**Density and volume per atom across a set of crystals of space group I4/mmm**

In this section we turn to 10 crystals of space group I4/mmm, whose density and volume per atom were calculated with SevenNet-l3i5 using SevenNet and are set out in the table below. The mean atomic mass in the table is not a result of the calculations but follows directly from the chemical formula.

```
crystal     density (g/cm³)  mean atomic mass (u)  volume per atom (Å³)
Co4NiSi10              4.94                  38.4                12.904
LiAu3                 14.58                 149.5                17.027
SrNi2As2               6.54                  71.0                18.031
Mg3Zn2O5               4.76                  28.4                 9.886
Ca2SiO4                3.74                  24.6                10.914
Al4CuMo                4.15                  44.6                17.836
Co2Pt3Si10             7.41                  65.6                14.698
TaGe3                  9.53                  99.7                17.379
CaAg2Ge2               6.35                  80.2                20.990
BaRuBi2                8.39                 164.1                32.471
```

The volumes per atom range from 9.886 Å³ for Mg3Zn2O5 up to 32.471 Å³ for BaRuBi2. A tendency can be seen between the two properties, in that a larger volume per atom usually comes with a higher mean atomic mass. Compare SrNi2As2 and LiAu3. Although the volume per atom of SrNi2As2 is larger (18.031 Å³ against 17.027 Å³), its mean atomic mass (71.0 u) is lower than the 149.5 u of LiAu3. Among the 3 crystals that contain silicon, the volume per atom is 12.839 Å³ on average, while the remaining crystals give a mean of 19.089 Å³.